Computed formation energy, estimated Vickers hardness, Poisson's ratio and transverse speed of sound for a set of crystals that contain phosphorus

Listed below are 15 crystals that contain phosphorus with their formation energy, estimated Vickers hardness, Poisson's ratio and transverse speed of sound. All values were computed with SevenNet-l3i5 using SevenNet.

```
crystal	structure	formation energy (eV/atom)	estimated Vickers hardness (GPa)	Poisson's ratio	transverse speed of sound (km/s)
Al4PN3	Pm	-1.02	10.27	0.31	4.76
Al3GaPN3	Pm	-0.83	9.79	0.30	4.22
Al4AsP3	Amm2	-0.61	5.81	0.30	3.79
Al4As3P	Amm2	-0.54	4.95	0.30	3.14
Al8As7P	P3m1	-0.51	4.81	0.30	3.03
Al3InAs3P	Amm2	-0.45	4.81	0.29	2.87
AlB5P6	Cm	-0.38	12.87	0.28	5.41
Al2In3As3P2	Cm	-0.36	4.67	0.28	2.65
AlGa5P3N3	Cm	-0.32	5.66	0.31	2.87
Ga4SbAsP2	I-4	-0.32	4.98	0.27	2.63
Ga4SbAsP2	Pmm2	-0.30	4.64	0.28	2.55
B3AsP2	Cmc2_1	-0.27	12.61	0.26	4.70
AlIn2P2N	Imm2	-0.24	4.50	0.34	2.54
In4As3P	Amm2	-0.24	3.59	0.29	2.15
Ga4In2Sb3As2P	Pm	-0.21	3.30	0.29	2.05
```

The formation energy is highest for Ga4In2Sb3As2P and lowest for Al4PN3, at -0.21 eV/atom and -1.02 eV/atom respectively. The table shows a broad inverse relation between transverse speed of sound and formation energy: a higher transverse speed of sound usually accompanies a lower formation energy.

A deviation: B3AsP2 has transverse speed of sound 4.70 km/s and formation energy -0.27 eV/atom, while Al3InAs3P has transverse speed of sound 2.87 km/s and formation energy -0.45 eV/atom. Although the transverse speed of sound of B3AsP2 is higher, its formation energy is higher. Another exception concerns AlB5P6 and Al4AsP3. Although AlB5P6 has a higher transverse speed of sound than Al4AsP3 (5.41 km/s against 3.79 km/s), its formation energy is higher: -0.38 eV/atom against -0.61 eV/atom. Al4PN3 (transverse speed of sound 4.76 km/s) and B3AsP2 (transverse speed of sound 4.70 km/s) are nearly equal in transverse speed of sound but not in formation energy, which is -1.02 eV/atom for Al4PN3 and -0.27 eV/atom for B3AsP2.